### Calculated Young's modulus, density and elastic constant C13 of crystals that contain hafnium

We compute the Young's modulus, density and elastic constant C13 of 17 crystals that contain hafnium with SevenNet-l3i5+D3(BJ), using SevenNet, and collect the results in the table below.

```json
[
  {"crystal": "Cs2HfI3Cl3", "structure": "R3m", "Young's modulus (GPa)": 12.31, "density (g/cm³)": 4.42, "C13 (GPa)": 7.3},
  {"crystal": "HfSe2", "structure": "CdI2 type", "Young's modulus (GPa)": 55.70, "density (g/cm³)": 7.61, "C13 (GPa)": 16.2},
  {"crystal": "Hf2Se3S", "structure": "P-3m1", "Young's modulus (GPa)": 55.86, "density (g/cm³)": 7.26, "C13 (GPa)": 13.6},
  {"crystal": "HfSeS", "structure": "P3m1", "Young's modulus (GPa)": 63.43, "density (g/cm³)": 6.96, "C13 (GPa)": 17.5},
  {"crystal": "Ba2Hf7Se16", "structure": "R-3", "Young's modulus (GPa)": 65.64, "density (g/cm³)": 7.26, "C13 (GPa)": 45.3},
  {"crystal": "HfS2", "structure": "CdI2 type", "Young's modulus (GPa)": 72.81, "density (g/cm³)": 6.20, "C13 (GPa)": 15.5},
  {"crystal": "HfSiC2", "structure": "R3m", "Young's modulus (GPa)": 135.97, "density (g/cm³)": 7.33, "C13 (GPa)": 90.0},
  {"crystal": "MgHf2CdO6", "structure": "R3", "Young's modulus (GPa)": 151.12, "density (g/cm³)": 7.96, "C13 (GPa)": 84.4},
  {"crystal": "HfO2", "structure": "P4_2/nmc", "Young's modulus (GPa)": 179.82, "density (g/cm³)": 10.57, "C13 (GPa)": 60.9},
  {"crystal": "Hf2SiSnO8", "structure": "I-4m2", "Young's modulus (GPa)": 185.37, "density (g/cm³)": 7.27, "C13 (GPa)": 133.7},
  {"crystal": "HfZn2SnO6", "structure": "R3", "Young's modulus (GPa)": 187.31, "density (g/cm³)": 7.50, "C13 (GPa)": 118.2},
  {"crystal": "Mg2HfTiO6", "structure": "R3", "Young's modulus (GPa)": 198.69, "density (g/cm³)": 5.68, "C13 (GPa)": 85.8},
  {"crystal": "ZrHfGe2O8", "structure": "I-4m2", "Young's modulus (GPa)": 223.45, "density (g/cm³)": 6.35, "C13 (GPa)": 139.2},
  {"crystal": "BaCaHf2O6", "structure": "P4/mmm", "Young's modulus (GPa)": 229.59, "density (g/cm³)": 7.42, "C13 (GPa)": 76.8},
  {"crystal": "Hf2SiGeO8", "structure": "I-4", "Young's modulus (GPa)": 247.25, "density (g/cm³)": 8.05, "C13 (GPa)": 156.4},
  {"crystal": "Zr3Hf2O10", "structure": "R-3m", "Young's modulus (GPa)": 257.71, "density (g/cm³)": 7.95, "C13 (GPa)": 199.1},
  {"crystal": "HfGe5N8", "structure": "R-3m", "Young's modulus (GPa)": 309.52, "density (g/cm³)": 7.28, "C13 (GPa)": 103.4}
]
```

The table spans Young's modulus values between 12.31 GPa, for Cs2HfI3Cl3, and 309.52 GPa, for HfGe5N8. The Young's modulus and the elastic constant C13 follow a common trend: where the Young's modulus is higher, the elastic constant C13 is usually higher too. The trend does not hold for BaCaHf2O6 and Hf2SiSnO8. Although the Young's modulus of BaCaHf2O6 is higher (229.59 GPa against 185.37 GPa), its elastic constant C13 is lower (76.8 GPa against 133.7 GPa). HfGe5N8 and ZrHfGe2O8 form another exception. HfGe5N8 has the higher Young's modulus (309.52 GPa versus 223.45 GPa), yet its elastic constant C13 is lower (103.4 GPa versus 139.2 GPa). For the 3 entries that contain germanium, the average Young's modulus comes to 260.07 GPa, while the remaining entries average 132.24 GPa.